The table lists the density of states near the Fermi level and formation energy of 14 crystals of space group Cmmm, as calculated with PBE in GPAW. Unlike the other columns, the mean atomic mass follows directly from the formula.

```
crystal	DOS within 0.2 eV of the Fermi level (states/eV per atom)	mean atomic mass (u)	formation energy (eV/atom)
Ti3Mn	1.5	49.6	-0.0094
MnFe3	1.0	55.6	0.0418
AgRe	0.8	147.0	0.7123
Nb3Ag	0.8	96.6	0.0585
VCrS4	0.6	38.5	-0.6072
AlMo	0.6	61.5	-0.1237
In4As3P	0.6	89.4	-0.0349
HfTiCo4Si4	0.5	57.4	-0.6723
In3Ni2Au	0.5	109.8	-0.1951
LuGa2Pd	0.5	105.2	-0.6558
Cr2AlB2	0.5	30.5	-0.4597
TaW3	0.4	183.1	-0.0582
IrWO4	0.3	73.3	-1.3533
TaGaSe4	0.2	94.4	-0.4645
```

A tendency can be seen for the formation energy to be higher in crystals whose density of states near the Fermi level is higher. VCrS4 and TaW3 go against this. Although the density of states near the Fermi level of VCrS4 (0.6 states/eV per atom) is higher than that of TaW3 (0.4 states/eV per atom), a lower formation energy is obtained for VCrS4: -0.6072 eV/atom against -0.0582 eV/atom. For AgRe, a formation energy of 0.7123 eV/atom is calculated, which is the highest in the table. The lowest formation energy is that of IrWO4, -1.3533 eV/atom.